### Calculated minimum direct gaps for crystals that contain barium

The table lists the minimum direct gaps of 7 crystals that contain barium, calculated with r2SCAN in VASP. The crystal structures had been relaxed with PBEsol before these calculations. The mean atomic mass is not a calculated result. It follows from the chemical formula.

| crystal | minimum direct gap (eV) | mean atomic mass (u) |
|---|---|---|
| Ba2IClF2 (P4mm) | 4.971 | 79.2 |
| BaNa3LuSe4 (P-43m) | 3.107 | 77.5 |
| Ba2TaBiO6 (Fm-3m) | 2.989 | 76.1 |
| Ba2SrHf3O9 (P4/mmm) | 4.468 | 69.4 |
| Ba2NbBiO6 (Pmm2) | 2.568 | 67.3 |
| BaSrHfTiO6 (Pmmm) | 2.925 | 54.7 |
| BaTi2PbO6 (Fm-3m) | 2.284 | 53.6 |

Most crystals with a higher mean atomic mass also have a larger minimum direct gap, with some exceptions. BaNa3LuSe4 and Ba2SrHf3O9 go against this. BaNa3LuSe4 has the higher mean atomic mass (77.5 u against 69.4 u), yet its minimum direct gap, 3.107 eV, is smaller than that of Ba2SrHf3O9, 4.468 eV. Ba2IClF2 has the largest minimum direct gap in the table (4.971 eV), and BaTi2PbO6 has the smallest minimum direct gap (2.284 eV).

Some of these crystals exist only on paper. Calculations like these cannot tell whether each of them can be made.